To get a feel for how such data can be read, we start from a table of 6 crystals that contain antimony. Their band gap and transverse speed of sound were calculated with r2SCAN in the unnamed code. The mean atomic mass is listed only for comparison, since it can be found from the formula without any calculation.

```
crystal        structure  band gap (eV)  transverse speed of sound (km/s)  mean atomic mass (u)
Ga4SbAsP2             Cm          0.458                              3.12                    67
MgZnSi2Sb2As2         C2          0.767                              2.71                    67
La4Pt4Bi3Sb        P-43m          0.000                              1.79                   174
Ga2SbP            Pmc2_1          0.522                              2.95                    73
Mg2Sb3AsO12         Cmm2          1.851                              4.40                    38
Sc2PdPtSb2         P-4m2          0.344                              2.59                   106
```

There is a clear inverse trend between the transverse speed of sound and the mean atomic mass. On the whole, the crystals with a higher transverse speed of sound show a lower mean atomic mass. The comparison of Ga2SbP with MgZnSi2Sb2As2 goes against the trend. Although Ga2SbP has the higher transverse speed of sound of the two, 2.95 km/s rather than 2.71 km/s, its mean atomic mass is higher: 73 u against 67 u. The mean transverse speed of sound is 3.41 km/s for the 3 crystals that contain arsenic and 2.44 km/s for the crystals that remain.